# Computed minimum direct gap and effective electron mass for a set of crystals that contain sulfur

We compute the minimum direct gap and effective electron mass of 13 crystals that contain sulfur with r2SCAN+rVV10, using VASP, and collect the results in the table below. The crystal structures come from a prior relaxation with r2SCAN+D3(BJ). The mean atomic mass does not come from the calculations but follows directly from the formula.

```
crystal,mean atomic mass (u),minimum direct gap (eV),electron mass (mₑ)
Hg2SO4 (P2/c),71.0,3.076,0.379
SbSBr (Pnma),77.9,2.092,0.412
Ga6Te2Se3S (Cm),78.5,1.174,0.202
SbSI (Pnma),93.6,1.966,0.365
Ga2SeS (C2/m),62.6,1.646,0.180
VReMo2S8 (Imm2),57.1,1.195,0.728
Ga3In5Se5S3 (Pm),79.6,1.059,0.160
WS2 (P6_3/mmc),82.7,1.896,0.527
Si3GeS8 (I-42m),34.4,1.815,0.576
WMo3Te2S6 (Imm2),76.6,0.729,0.511
Sn4TeS7 (P3m1),68.9,1.113,0.434
InS (P6_3/mmc),73.4,1.262,0.175
H2SO4 (P2_12_12_1),14.0,7.093,0.545
```

With 7.093 eV, H2SO4 reaches the largest minimum direct gap of the set. WMo3Te2S6 marks the other end with 0.729 eV. Across the table, the minimum direct gap gives no clear indication of the effective electron mass. With almost equal minimum direct gap, 1.174 eV for Ga6Te2Se3S and 1.195 eV for VReMo2S8, the two crystals still differ clearly in effective electron mass: 0.202 mₑ against 0.728 mₑ.